## Calculated values: longitudinal speed of sound, minimum optical phonon frequency and Debye temperature of crystals that contain hafnium

Here are longitudinal speed of sound, minimum optical phonon frequency and Debye temperature of 9 crystals that contain hafnium. Every number comes from an r2SCAN calculation in the unnamed plane-wave code.

<table>
<tr><th>crystal</th><th>structure</th><th>longitudinal speed of sound (km/s)</th><th>min. optical phonon at Γ (cm⁻¹)</th><th>elastic Debye temperature (K)</th></tr>
<tr><td>HfTiC2</td><td>I4_1/amd</td><td>7.37</td><td>172</td><td>659.38</td></tr>
<tr><td>HfTiN2</td><td>Pmmn</td><td>6.96</td><td>151</td><td>595.43</td></tr>
<tr><td>HfTiC2</td><td>P4/nmm</td><td>7.40</td><td>128</td><td>665.20</td></tr>
<tr><td>HfO2</td><td>I4_1/amd</td><td>5.60</td><td>116</td><td>339.29</td></tr>
<tr><td>HfNb2CN2</td><td>P-3m1</td><td>7.11</td><td>104</td><td>606.23</td></tr>
<tr><td>HfTa3C4</td><td>I4/mmm</td><td>6.64</td><td>104</td><td>586.83</td></tr>
<tr><td>HfZn2</td><td>cubic Laves</td><td>4.48</td><td>103</td><td>331.98</td></tr>
<tr><td>HfTiNi2Sn2</td><td>Pmn2_1</td><td>5.23</td><td>84</td><td>379.41</td></tr>
<tr><td>HfTiN</td><td>Pmn2_1</td><td>6.09</td><td>69</td><td>480.02</td></tr>
</table>

- In most cases, the crystal with the higher minimum optical phonon frequency also has the higher longitudinal speed of sound.
- HfZn2 goes against this: its minimum optical phonon frequency is higher than that of HfTiN (103 cm⁻¹ against 69 cm⁻¹), yet its longitudinal speed of sound is lower (4.48 km/s against 6.09 km/s).
- With minimum optical phonon frequency at 104 cm⁻¹ and 103 cm⁻¹, HfTa3C4 and HfZn2 are almost equal there, yet their longitudinal speed of sound differs: 6.64 km/s against 4.48 km/s.
- The minimum optical phonon frequency of HfTiC2 (I4_1/amd) is the highest in the set (172 cm⁻¹), and that of HfTiN is the lowest (69 cm⁻¹).